Here are 15 crystals that contain phosphorus with their effective electron mass, transverse speed of sound and shear modulus. None of these numbers were measured. They come from PBEsol calculations run in Quantum ESPRESSO 7.5. The mean atomic mass is not a calculated result. It follows directly from each formula.

| crystal | electron mass (mₑ) | transverse speed of sound (km/s) | mean atomic mass (u) | shear modulus (GPa) |
|---|---|---|---|---|
| B4PN3 (Cm) | 0.43 | 8.78 | 14.5 | 255.66 |
| B12AsP (R3m) | 0.36 | 7.58 | 16.8 | 179.92 |
| BP (wurtzite) | 0.34 | 7.38 | 20.9 | 163.74 |
| B2SbP (P-4m2) | 0.30 | 4.74 | 43.6 | 112.64 |
| Al2PN (Pmc2_1) | 0.24 | 4.79 | 24.7 | 64.08 |
| GaAlP2 (R3m) | 0.25 | 3.89 | 39.7 | 49.11 |
| InBSbP (R3m) | 0.32 | 2.94 | 69.6 | 46.49 |
| Al4AsP3 (Amm2) | 0.30 | 4.04 | 34.5 | 44.35 |
| LiMgP (half-Heusler) | 0.31 | 4.71 | 20.7 | 43.23 |
| AlInP2 (R3m) | 0.32 | 3.20 | 50.9 | 38.03 |
| GaIn2P3 (Imm2) | 0.07 | 2.85 | 65.4 | 37.62 |
| Li3P (P6_3/mmc) | 0.29 | 4.86 | 12.9 | 35.46 |
| AlIn2SbP2 (I-4m2) | 0.06 | 2.49 | 73.4 | 28.80 |
| NaPF6 (Fm-3m) | 0.67 | 2.01 | 21.0 | 9.25 |
| NaPF6 (R-3) | 0.67 | 1.79 | 21.0 | 8.04 |

The shear modulus ranges from 8.04 GPa for NaPF6 (R-3) up to 255.66 GPa for B4PN3. There is a clear trend. A higher transverse speed of sound tends to come with a higher shear modulus. A few crystals may break it. The tendency does not hold for Li3P and GaAlP2. With 4.86 km/s against 3.89 km/s, Li3P has the higher transverse speed of sound, but with 35.46 GPa against 49.11 GPa, its shear modulus is lower. The 5 crystals that contain boron have a mean shear modulus of 151.69 GPa. The others average 35.80 GPa.